Point defects in crystals that contain silicon, with computed gap between filled and empty levels and outward shift of the neighbours

The following values of gap between filled and empty levels and outward shift of the neighbours were computed for 10 point defects in crystals that contain silicon. All calculations were performed with r2SCAN in VASP 6.6.1.

```
crystal    crystal structure                                                       defect  gap between filled and empty levels (eV)  mean outward shift of neighbours (Å)
HfPdSi                  Pnma                                 Hf vacancy, cell of 23 atoms                                       0.0                                 −0.02
SiSn                    Imm2                   Si vacancy (site 1 of 3), cell of 29 atoms                                       0.0                                 −0.20
Si4Ge3Sn                  Cm  Sn-on-Si antisite (next to 2 Ge and 2 Si), cell of 32 atoms                                       0.4                                  0.18
Si                      Ia-3                                 Si vacancy, cell of 31 atoms                                       0.0                                 −0.38
SiGe2SnO8               Imm2                   Ge vacancy (site 2 of 2), cell of 35 atoms                                       0.0                                  0.11
Si5GeN8                   Pm            Ge-on-Si antisite (site 4 of 5), cell of 28 atoms                                       4.5                                  0.08
Si6GeC5                 P31m                   Si vacancy (site 1 of 3), cell of 35 atoms                                       0.1                                  0.06
SiGeSn2O8               C2/m                          Si-on-Sn antisite, cell of 36 atoms                                       2.1                                 −0.19
Si3Ge3N8                  C2                    N vacancy (site 3 of 4), cell of 27 atoms                                       0.8                                 −0.04
Si3N4                  I-43d                                 Si vacancy, cell of 27 atoms                                       0.5                                  0.13
```

A mean gap between filled and empty levels of 1.9 eV is obtained for the 3 crystals that contain nitrogen, and one of 0.4 eV for the rest. No clear relation between the gap between filled and empty levels and the outward shift of the neighbours can be seen in this table.